Density and mean nearest-neighbour distance for a set of crystals that contain zirconium

I run PET-MAD-S 1.6 calculations in UPET for 13 crystals that contain zirconium, and the table shows the resulting density and mean nearest-neighbour distance. The column with the mean atomic mass needs no calculation beyond the formula.

| crystal | mean atomic mass (u) | density (g/cm³) | mean nearest-neighbour distance (Å) |
|---|---|---|---|
| Zr5ZnPb3 (P6_3/mcm) | 127 | 9.548 | 2.89 |
| Zr5CuPb3 (P6_3/mcm) | 127 | 9.600 | 2.86 |
| ZrSi (NiAs type) | 60 | 4.863 | 2.75 |
| ZrTi2MoSi4 (Pmmm) | 49 | 5.338 | 2.58 |
| Zr3Ru2MoSi3 (Amm2) | 73 | 7.501 | 2.58 |
| Zr3HfSi8 (P-1) | 56 | 5.651 | 2.56 |
| Zr3In2Pb3N2 (P-4m2) | 115 | 8.310 | 2.50 |
| Zr4BN3 (Pm-3m) | 52 | 6.814 | 2.33 |
| ZrHf3C2N2 (Pm) | 85 | 11.528 | 2.29 |
| ZrNb2N3 (Amm2) | 53 | 7.724 | 2.25 |
| ZrHfTa2O8 (Pm) | 63 | 9.506 | 2.06 |
| Zr2HfNbO8 (P-4m2) | 48 | 7.319 | 2.06 |
| ZrSi2N4 (Pm) | 29 | 3.968 | 1.79 |

The density ranges from 3.968 g/cm³ for ZrSi2N4 up to 11.528 g/cm³ for ZrHf3C2N2. On the whole, the mean atomic mass rises with the density: where the density is higher, the mean atomic mass tends to be higher too. Compare Zr2HfNbO8 with ZrSi. The density is 7.319 g/cm³ for Zr2HfNbO8 and 4.863 g/cm³ for ZrSi. The mean atomic mass is 48 u and 60 u. So Zr2HfNbO8 has the higher density and yet the lower mean atomic mass. The lower density of ZrSi comes from the room its atoms take up. They occupy 20.370 Å³ each, while those of Zr2HfNbO8 occupy 11.001 Å³, and this more than offsets the heavier atoms of ZrSi. Compare Zr5CuPb3 and ZrHfTa2O8. Their density is nearly equal, 9.600 g/cm³ against 9.506 g/cm³, yet the mean atomic mass is 127 u for the one and 63 u for the other.